### Computed maximum gap near the Fermi level and maximum shift of a host atom of point defects in crystals that contain molybdenum

The maximum gap near the Fermi level and maximum shift of a host atom given here for 10 point defects in crystals that contain molybdenum were obtained by calculation, using PBE+D3(BJ) as implemented in the unnamed plane-wave code.

| crystal | crystal structure | defect | max. gap near the Fermi level (eV) | max. shift of a host atom (Å) |
|---|---|---|---|---|
| WMoSe3S | Cm | W-on-Mo antisite (next to 3 S and 3 Se), cell of 24 atoms | 0.827 | 0.01 |
| W3MoS8 | P-6m2 | S vacancy (site 1 of 4), cell of 47 atoms | 0.383 | 0.05 |
| MoS2 | P6_3/mmc | S-on-Mo antisite, cell of 24 atoms | 0.225 | 0.05 |
| Mo4SeS7 | P3m1 | Se vacancy, cell of 47 atoms | 0.225 | 0.06 |
| W2Mo2TeSe7 | P3m1 | Se vacancy (site 5 of 7), cell of 35 atoms | 0.692 | 0.08 |
| WMo3Se8 | P-6m2 | Se vacancy (site 1 of 4), cell of 35 atoms | 0.728 | 0.09 |
| WMoSe4 | P-6m2 | Se vacancy (next to 3 W), cell of 23 atoms | 0.551 | 0.10 |
| WMoSe2S2 | Cm | W vacancy, cell of 35 atoms | 0.425 | 0.11 |
| W2Mo2Se7S | Cm | Li interstitial, cell of 25 atoms | 0.773 | 0.11 |
| Mo2SeS3 | P3m1 | Se-on-Mo antisite (next to 3 S and 3 Se), cell of 24 atoms | 0.326 | 0.21 |

Knowing the maximum gap near the Fermi level of a crystal in this set does not tell you much about its maximum shift of a host atom. The 7 crystals that contain tungsten have a mean maximum gap near the Fermi level of 0.626 eV, and the others one of 0.259 eV.